For 8 crystals of space group C2/m that contain tellurium we collect here the volume per atom and minimum direct gap, obtained from calculations with rVV10 in the unnamed code. Unlike the other columns, the mean atomic mass is not calculated but read off from the formula.

| crystal | mean atomic mass (u) | volume per atom (Å³) | minimum direct gap (eV) |
|---|---|---|---|
| W2TeSe3 | 122.0 | 22.799 | 1.13 |
| GaTe | 98.7 | 31.360 | 0.43 |
| WMoTe3S | 115.8 | 24.525 | 0.96 |
| WMoTe4 | 131.7 | 26.608 | 0.93 |
| SnBiSbTe4 | 137.1 | 34.792 | 0.23 |
| TiGeTe6 | 110.8 | 30.826 | 0.32 |
| Bi4Sb2Te9 | 148.5 | 35.661 | 0.16 |
| GeSnBi4Te8 | 146.3 | 34.740 | 0.40 |

There is a general tendency for the volume per atom to be smaller where the minimum direct gap is larger. A counterexample is provided by GaTe and TiGeTe6. With a minimum direct gap of 0.43 eV, GaTe lies above TiGeTe6 at 0.32 eV, but its volume per atom, at 31.360 Å³, is larger than the 30.826 Å³ found for TiGeTe6. In this set, no crystal exceeds Bi4Sb2Te9 in volume per atom (35.661 Å³), and none falls below W2TeSe3 (22.799 Å³).